Below are the formation energy, density and mean nearest-neighbour distance of 9 crystals of space group R3m. The values are results of PET-MAD-S 1.6+D3(BJ) calculations carried out with UPET.

```
crystal,formation energy (eV/atom),density (g/cm³),mean nearest-neighbour distance (Å)
Al4TeSe2S,-0.74,3.472,2.467
KLaBr2Cl2,-2.52,3.511,2.971
SrCaNCl,-1.83,3.557,2.619
MgZn4Se2S3,-1.09,4.248,2.356
AlGa3In3P7,-0.44,4.248,2.388
MgCd4Te3Se2,-0.72,5.322,2.694
SiSnC2,0.34,5.433,1.947
AlGa3TlAs5,-0.34,5.655,2.466
AlBiTeSe2,-0.51,6.462,2.761
```

The highest density in the table is that of AlBiTeSe2, 6.462 g/cm³, and the lowest is that of Al4TeSe2S, 3.472 g/cm³. For most crystals in the table, a higher density corresponds to a higher formation energy.

This does not hold for SrCaNCl and Al4TeSe2S: SrCaNCl has the higher density of the two, 3.557 g/cm³ compared with 3.472 g/cm³, while its formation energy of -1.83 eV/atom is lower than the -0.74 eV/atom of Al4TeSe2S. Al4TeSe2S and KLaBr2Cl2 differ little in density (3.472 g/cm³ against 3.511 g/cm³) but clearly in formation energy (-0.74 eV/atom against -2.52 eV/atom).